**Table of substitution energy and maximum gap near the Fermi level for point defects in crystals that contain calcium**

Below are 7 point defects in crystals that contain calcium with their substitution energy and maximum gap near the Fermi level. Each value was calculated in VASP with PBEsol.

```
crystal   crystal structure                      defect  substitution energy (eV)  max. gap near the Fermi level (eV)
CaPbS2                 R-3m  Sc-doped, cell of 28 atoms                     1.165                               1.546
Ca2ZnN2              I4/mmm  Cu-doped, cell of 25 atoms                     0.689                               0.570
Ca4GeN4              P2_1/c  Al-doped, cell of 36 atoms                    -0.110                               1.356
CaCd2P2               P-3m1  Sn-doped, cell of 30 atoms                     1.623                               0.466
CaSiSnO5               C2/c  Nb-doped, cell of 32 atoms                     2.369                               3.001
CaF2               fluorite  Pb-doped, cell of 48 atoms                     5.034                               5.963
Ca3SiO5                 R3m   S-doped, cell of 27 atoms                     3.391                               3.621
```

Pb-doped CaF2 has the largest maximum gap near the Fermi level in the table, 5.963 eV. Sn-doped CaCd2P2 has the smallest maximum gap near the Fermi level, 0.466 eV. Crystals with a larger maximum gap near the Fermi level mostly have a higher substitution energy as well. There are exceptions. Compare Al-doped Ca4GeN4 and Sn-doped CaCd2P2. Al-doped Ca4GeN4 has the larger maximum gap near the Fermi level, 1.356 eV against 0.466 eV. But its substitution energy is lower, -0.110 eV against 1.623 eV.

Defect energies refer to neutral defects. Any atom added or removed comes from or goes to its pure element.